# Calculated volume per atom and refractive index at 193 nm for a set of crystals that contain tungsten

This table gives calculated values of the volume per atom and refractive index at 193 nm for 8 crystals that contain tungsten. The calculations used r2SCAN and were carried out in VASP 6.6.1.

<table>
<tr><th>crystal</th><th>volume per atom (Å³)</th><th>refractive index at 193 nm</th></tr>
<tr><td>WO2 (Pbca)</td><td>11.1</td><td>1.698</td></tr>
<tr><td>CaWO4 (I4_1/a)</td><td>13.1</td><td>2.044</td></tr>
<tr><td>WO3 (P4/ncc)</td><td>13.6</td><td>1.174</td></tr>
<tr><td>CrW3O12 (I4mm)</td><td>13.7</td><td>1.213</td></tr>
<tr><td>W2Si (P-31m)</td><td>17.7</td><td>1.610</td></tr>
<tr><td>ZnCdW2Se8 (P2)</td><td>22.7</td><td>1.844</td></tr>
<tr><td>CaWS4 (I4_1/a)</td><td>24.4</td><td>1.688</td></tr>
<tr><td>CaWSe4 (I4_1/a)</td><td>28.2</td><td>1.415</td></tr>
</table>

The refractive index at 193 nm ranges from 1.174 for WO3 to 2.044 for CaWO4. The values given here reveal no systematic dependence of the refractive index at 193 nm on the volume per atom. For the crystals CaWO4 2.044, CaWS4 1.688, CaWSe4 1.415, related by substitution of one element down a group of the periodic table, each step brings a decrease in the refractive index at 193 nm.